# Point defects in crystals that contain gallium, calculated distance to the site's neighbours and change in volume per atom

The distance to the site's neighbours and change in volume per atom of 8 point defects in crystals that contain gallium were calculated with PBEsol, using GPAW, and are given in the table.

| crystal | crystal structure | defect | mean distance to neighbours (Å) | change in volume (%) |
|---|---|---|---|---|
| GaIn2As3 | P3m1 | 5.56% Ge | 2.4796 | -0.27 |
| AlGaSbAs | P3m1 | Cd-doped, cell of 36 atoms | 2.6805 | 0.46 |
| GaSb | zinc blende | 12.5% Ge | 2.7083 | 1.65 |
| Ti6AlGaC2 | P4/mmm | 4.17% Mg | 2.0705 | 0.37 |
| GaCuSe2 | I-42d | B-doped, cell of 32 atoms | 2.0913 | -0.68 |
| AlGa | R-3m | Sn-doped, cell of 32 atoms | 2.9694 | 1.94 |
| GaAlAs2 | P3m1 | 16.7% Ge | 2.4660 | 0.86 |
| GaAs | zinc blende | Pb-doped, cell of 32 atoms | 2.7216 | 2.92 |

Crystals with a larger change in volume per atom mostly have a larger distance to the site's neighbours, with some exceptions. Compare Ti6AlGaC2 with 4.17% Mg and GaIn2As3 with 5.56% Ge. Ti6AlGaC2 with 4.17% Mg has a larger change in volume per atom (0.37 % vs -0.27 %), but its distance to the site's neighbours is smaller: 2.0705 Å vs 2.4796 Å. The distance to the site's neighbours of Sn-doped AlGa, 2.9694 Å, is the largest in the table. That of Ti6AlGaC2 with 4.17% Mg, 2.0705 Å, is the smallest.